# Crystals of space group Cmmm: net spin moments per atom

Calculations with PBE in Quantum ESPRESSO 7.5 give the net spin moments per atom of the 11 crystals of space group Cmmm listed in the table below. A word on the structures: they were relaxed with PBEsol before the calculations reported here. The mean atomic mass in the table is not a result of the calculations. It follows directly from the formula.

| crystal | net moment per atom (μB) | mean atomic mass (u) |
|---|---|---|
| NbFeO4 | 0.819 | 35.5 |
| NbCrSe4 | 0.439 | 76.8 |
| NbCrS4 | 0.419 | 45.5 |
| FeNiPt2 | 0.000 | 126.2 |
| Fe7NiPt8 | 1.485 | 125.6 |
| HfTi2VO8 | 0.083 | 37.8 |
| CoCuO4 | 0.319 | 31.1 |
| FeCo | 2.165 | 57.4 |
| VWO4 | 0.000 | 49.8 |
| NbCrO4 | 0.498 | 34.8 |
| HfTi2TaO8 | 0.082 | 48.6 |

One looks in vain here for a clear link between the mean atomic mass and the net spin moment per atom.